**Calculated distance to the site's neighbours and change in volume per atom of point defects in crystals that contain cadmium**

We consider 10 point defects in crystals that contain cadmium. For each of them, distance to the site's neighbours and change in volume per atom were calculated with PBE+D3(BJ), using CP2K.

| crystal | crystal structure | defect | mean distance to neighbours (Å) | change in volume (%) |
|---|---|---|---|---|
| ZnCd2Hg3Se6 | Cm | 8.33% Cl | 2.9372 | 1.95 |
| Cd2SeS | R3m | 14.3% Sb | 2.7539 | 1.26 |
| In2CdSe4 | Aem2 | 12.5% Sn | 2.7241 | 1.06 |
| HgCdSe2 | P3m1 | 11.1% In | 2.6604 | 0.77 |
| CdTe | P3_121 | Sb-doped, cell of 24 atoms | 2.7878 | −0.08 |
| Cd2AsCl | R3m | 12.5% S, +2.4% biaxial strain in the (0001) plane | 2.6088 | −0.51 |
| Cd2TeSe | P3m1 | S-doped, cell of 36 atoms | 2.5960 | −0.68 |
| Cd3Se2S | P-3m1 | Al-doped, cell of 24 atoms | 2.6585 | −1.39 |
| CdSn5O6 | Pm | 16.7% N | 2.2269 | −1.82 |
| CdHg5S6 | Pm | 20% Al | 2.3374 | −2.38 |

Next we compare the distance to the site's neighbours with the change in volume per atom. Crystals with a larger distance to the site's neighbours mostly have a larger change in volume per atom as well. An exception to the trend: Sb-doped CdTe has a larger distance to the site's neighbours than In2CdSe4 with 12.5% Sn (2.7878 Å against 2.7241 Å), but a smaller change in volume per atom (−0.08 % against 1.06 %).